**Summary of density of states near the Fermi level and mean nearest-neighbour distance for crystals that contain selenium**

The table below lists the density of states near the Fermi level and mean nearest-neighbour distance of 10 crystals that contain selenium, calculated at the PBEsol level with Quantum ESPRESSO.

| crystal | DOS within 0.2 eV of the Fermi level (states/eV per atom) | mean nearest-neighbour distance (Å) |
|---|---|---|
| CdPtTeSe (P4/mmm) | 0.396 | 2.772 |
| Ag2PSe (R-3m) | 0.499 | 2.602 |
| Y4Se3 (R-3m) | 0.556 | 2.821 |
| ScSe (rock salt) | 0.588 | 2.696 |
| VCdSeO2 (P4/mmm) | 0.374 | 2.168 |
| GaCuSe2 (P6_3/mmc) | 0.089 | 2.321 |
| CdSnSeO2 (P4/mmm) | 0.209 | 2.302 |
| OsSe2 (rutile) | 0.335 | 2.431 |
| Sr2FeMoSe6 (Fm-3m) | 0.873 | 2.637 |
| ZrTaTe2Se2 (P2/m) | 0.505 | 2.679 |

- The data suggest that the density of states near the Fermi level is generally higher for crystals with a larger mean nearest-neighbour distance.
- Compare CdPtTeSe with Sr2FeMoSe6: mean nearest-neighbour distance 2.772 Å against 2.637 Å, density of states near the Fermi level 0.396 states/eV per atom against 0.873 states/eV per atom. Here the larger mean nearest-neighbour distance comes with a lower density of states near the Fermi level, contrary to the tendency.
- Another exception concerns GaCuSe2 and VCdSeO2. Although GaCuSe2 has the larger mean nearest-neighbour distance of the two, 2.321 Å as opposed to 2.168 Å, its density of states near the Fermi level of 0.089 states/eV per atom is lower than the 0.374 states/eV per atom found for VCdSeO2.
- For density of states near the Fermi level, the extremes are Sr2FeMoSe6 at 0.873 states/eV per atom and GaCuSe2 at 0.089 states/eV per atom, the former being the highest and the latter the lowest in the table.